**Films that contain silicon: mean nearest-neighbour distance, surface energy and work function**

For 9 films that contain silicon, the mean nearest-neighbour distance, surface energy and work function were computed at the PBEsol level with VASP. The table gives the results.

```
crystal,crystal structure,film,mean nearest-neighbour distance (Å),surface energy (J/m²),work function (eV)
Si5Ge3C2(100),I-4m2,7.2 Å,2.131,1.10,4.8
NiSi(110),P4/mmm,9.2 Å,2.403,1.21,4.8
HfTiSi2(010),P2_1/m,9.2 Å,2.490,2.11,3.8
SiC(100),Ama2,7.2 Å,1.719,0.80,4.6
TiSi2(001),Fddd,10.6 Å,2.516,2.13,3.8
Pt2Si(010),Pnma,3.6 Å,2.375,1.70,5.2
PdPtSiGe(010),Pmc2_1,12.2 Å,2.438,1.74,4.4
SrAl2Si2(10-11),P-3m1,6.5 Å,2.582,0.68,3.6
TiSi(10-10),NiAs type,8.9 Å,2.496,1.49,4.4
```

Crystals with a larger work function mostly have a smaller mean nearest-neighbour distance. Pt2Si(010) and SiC(100) go against this tendency. Pt2Si(010) has the larger work function (5.2 eV against 4.6 eV), yet its mean nearest-neighbour distance, 2.375 Å, is larger than that of SiC(100), 1.719 Å. At the top of the mean nearest-neighbour distance range stands SrAl2Si2(10-11) with 2.582 Å. At the bottom stands SiC(100) with 1.719 Å.